**Effective hole mass and band gap of crystals that contain indium**

Calculations with LDA in SIESTA yielded the effective hole mass and band gap of 18 crystals that contain indium, which are listed below. These calculations were performed on structures relaxed earlier with PBE. Unlike the other columns, the mean atomic mass is determined by the formula alone and is not a result of the calculations.

```
crystal             mean atomic mass (u)  hole mass (mₑ)  band gap (eV)
Al3InO6 (R32)                       29.2             1.9          3.374
Al4GaInN6 (R3)                      31.4             1.1          2.616
Al3InN4 (P3m1)                      31.5             0.7          1.467
Sc10GaInN12 (C2/m)                  33.4             0.4          0.335
Al2GaInO6 (Cm)                      33.5             4.7          1.810
ScAlInN3 (I4mm)                     38.1             0.7          0.802
Sc3InN4 (C2/m)                      38.2             0.6          0.880
In2SiGeO7 (Imma)                    40.2             4.1          1.165
AlIn2BN4 (Pm)                       40.4             0.4          0.891
AlGa3InN5 (R3m)                     42.1             0.5          0.906
AlGaInN3 (P3m1)                     42.3             0.5          0.843
ScAlIn2N4 (Pm)                      44.7             0.5          1.240
Y2GaInO6 (P-6m2)                    45.8             1.2          2.036
ScInN2 (P-3m1)                      46.9             0.4          0.580
ScInN2 (C2/m)                       46.9             0.5          1.077
AlInS3 (R3c)                        47.6             0.7          1.214
Al2Ga3In3P8 (P3m1)                  53.5             0.3          0.689
ZnIn2Se4 (I-42m)                    87.3             0.2          0.652
```

Among the crystals considered, Al2GaInO6 has the largest effective hole mass (4.7 mₑ) and ZnIn2Se4 the smallest (0.2 mₑ). There is a tendency for the band gap to increase along with the effective hole mass: crystals with a larger effective hole mass mostly have a larger band gap. One departure from the trend involves ScAlInN3 and ScAlIn2N4: ScAlInN3 has the larger effective hole mass of the two (0.7 mₑ versus 0.5 mₑ) but the smaller band gap (0.802 eV versus 1.240 eV). The trend is also broken by In2SiGeO7 relative to Al4GaInN6: despite a larger effective hole mass (4.1 mₑ versus 1.1 mₑ), In2SiGeO7 shows a band gap of 1.165 eV, which is smaller than the 2.616 eV of Al4GaInN6.